## Elastic constant C33, minimum optical phonon frequency and elastic constant C44 in a set of crystals that contain aluminium

For 20 crystals that contain aluminium, the elastic constant C33, minimum optical phonon frequency and elastic constant C44 were calculated with PET-OMAD-S, using UPET, and the results are collected in the following table.

| crystal | C33 (GPa) | min. optical phonon at Γ (cm⁻¹) | C44 (GPa) |
|---|---|---|---|
| InAlN2 (R-3m) | 442 | 190 | 117 |
| YAlN2 (R-3m) | 423 | 160 | 97 |
| Al2W3Mo3 (R32) | 386 | 127 | 150 |
| Al2Ru3Mo3 (R32) | 361 | 106 | 113 |
| Ti3Al2W3C4 (P3m1) | 334 | 55 | 146 |
| Al3CoNiRu (P4mm) | 311 | 138 | 119 |
| Al6PN5 (P3m1) | 307 | 88 | 83 |
| Al5Mo (P6_322) | 275 | 144 | 100 |
| Hf4AlC3 (P6_3/mmc) | 266 | 33 | 115 |
| AlB2SbP2 (I-4m2) | 200 | 136 | 81 |
| Al4CuPt (R-3m) | 185 | 93 | 40 |
| Y2AlGa2N5 (I-4m2) | 182 | 49 | 20 |
| Al2CS (P3m1) | 169 | 152 | 44 |
| Al5AsP4 (I-4) | 116 | 128 | 54 |
| Al2GaSb2As (P3m1) | 109 | 42 | 26 |
| AlGa2In2Sb5 (R3m) | 87 | 27 | 20 |
| AlGaIn4Sb6 (P3m1) | 87 | 23 | 18 |
| Al2InSbAs2 (I-4m2) | 82 | 59 | 38 |
| AlIn3Sb4 (I-42m) | 63 | 43 | 29 |
| AlGaBi2 (P4/mmm) | 47 | -52 | 14 |

- As the elastic constant C33 increases, the minimum optical phonon frequency mostly increases too.
- An exception is Ti3Al2W3C4. Its elastic constant C33 of 334 GPa exceeds the 169 GPa of Al2CS, but its minimum optical phonon frequency, 55 cm⁻¹, is lower than that of Al2CS, 152 cm⁻¹.
- Of the crystals in the table, 5 contain gallium. Their mean minimum optical phonon frequency is 18 cm⁻¹, and that of the others 110 cm⁻¹.

A negative number in this phonon table stands for an imaginary frequency. It indicates that the crystal is not stable in the structure considered.